Computed data for crystals that contain germanium: bulk modulus and mean nearest-neighbour distance

The table lists the calculated bulk modulus and mean nearest-neighbour distance of 16 crystals that contain germanium, obtained with PET-OMAD-S in UPET.

```
crystal     structure  bulk modulus (GPa)  mean nearest-neighbour distance (Å)
Sr2Ge            Pnma               27.86                                3.171
BaGe2Sn          Cmcm               35.79                                2.909
MgGeTeSe       P4/mmm               57.72                                2.840
Hf4Si3Ge         Cmmm              125.32                                2.696
Ge3SnS4          Cmmm               66.22                                2.684
Ge5Sn2S7         C2/m               57.23                                2.614
Ti4Si3Ge         P2/m              126.64                                2.607
Si2Ge3Sn3        Pmm2               55.81                                2.533
Pt8Si3Ge       P4/mmm              210.85                                2.466
Si5Ge6Sn        P-4m2               70.33                                2.423
SiGe2            Imm2               70.87                                2.405
Si3Ge            P3m1               82.09                                2.366
Si8GeC           Imm2               98.96                                2.245
TaGaGeC           R3m              120.57                                2.128
NbSi3Ge2C2         Cm              134.85                                2.041
Si7GeC8           R3m              208.55                                1.891
```

Among these crystals, Sr2Ge has the largest mean nearest-neighbour distance, at 3.171 Å, and Si7GeC8 the smallest mean nearest-neighbour distance, at 1.891 Å. Crystals with a larger mean nearest-neighbour distance tend to have a lower bulk modulus. Hf4Si3Ge runs against this tendency: its mean nearest-neighbour distance is larger than that of Si5Ge6Sn (2.696 Å vs. 2.423 Å), but its bulk modulus is higher (125.32 GPa vs. 70.33 GPa). Pt8Si3Ge and Si5Ge6Sn have nearly the same mean nearest-neighbour distance (2.466 Å and 2.423 Å) but clearly different values of bulk modulus (210.85 GPa and 70.33 GPa).